The following 13 point defects in crystals that contain scandium were calculated with PBEsol in VASP 6.6.1, and the table gives their distance to the site's neighbours, change in volume per atom and maximum atomic spin moment.

```
crystal    crystal structure                      defect  mean distance to neighbours (Å)  change in volume (%)  max. spin moment of an atom (μB)
Sc5InN6                P-3m1  Mn-doped, cell of 36 atoms                             2.15                -1.818                               2.3
Sc5Si3              P6_3/mcm  Mn-doped, cell of 32 atoms                             3.17                -1.463                               3.3
ScRu               CsCl type  Mn-doped, cell of 32 atoms                             2.64                -1.378                               2.6
ScAl3O6                   R3  Ti-doped, cell of 40 atoms                             2.06                -0.408                               0.9
LaScTa2O8                 Cm   N-doped, cell of 24 atoms                             2.03                -0.304                               0.5
Sc2FeBiO6                 R3  Co-doped, cell of 40 atoms                             2.05                -0.279                               3.9
ScAl2N3                   Cm                     5.56% C                             2.03                 0.812                               0.3
ScAl2GaO6               Imm2   N-doped, cell of 40 atoms                             1.99                 0.892                               0.5
Sc2FeSO3               P-6m2   P-doped, cell of 28 atoms                             2.64                 1.042                               3.4
ScGa2InO6                 R3  Pb-doped, cell of 40 atoms                             2.34                 1.394                               0.2
ScTaFe2              Heusler  Al-doped, cell of 32 atoms                             2.70                 1.508                               0.0
ScAlIn2O6                 R3  Pb-doped, cell of 40 atoms                             2.31                 1.721                               0.2
ScBO3                   R-3c                      25% Sn                             2.26                 3.795                               0.3
```

In these data the change in volume per atom is not a useful indicator of the distance to the site's neighbours. The mean distance to the site's neighbours is 2.10 Å over the 4 crystals that contain aluminium and 2.44 Å over all other entries. At the upper end of the distance to the site's neighbours range is Mn-doped Sc5Si3 with 3.17 Å. At the lower end is N-doped ScAl2GaO6 with 1.99 Å.